Here 11 single layers are listed with in-plane Young's modulus and mean nearest-neighbour distance. These values were calculated in MACE with MACE-MPA-0.

| crystal | in-plane Young's modulus (N/m) | mean nearest-neighbour distance (Å) |
|---|---|---|
| ReSeS | 34 | 2.44 |
| WMoTe4 | 70 | 2.75 |
| ZrS2 | 71 | 2.58 |
| P | 55 | 2.24 |
| VSeS | 86 | 2.41 |
| HfTiTe2SeS | 49 | 2.62 |
| ZnIn2S4 | 79 | 2.44 |
| TaMoTe4 | 62 | 2.77 |
| AlGa3TeSeS2 | 54 | 2.44 |
| FeBr2 | 28 | 2.64 |
| WSe2 | 112 | 2.55 |

Sorting the table by the in-plane Young's modulus does not bring the mean nearest-neighbour distances into any clear order. Of the crystals in the table, TaMoTe4 has the largest mean nearest-neighbour distance, at 2.77 Å. The smallest mean nearest-neighbour distance belongs to P, at 2.24 Å.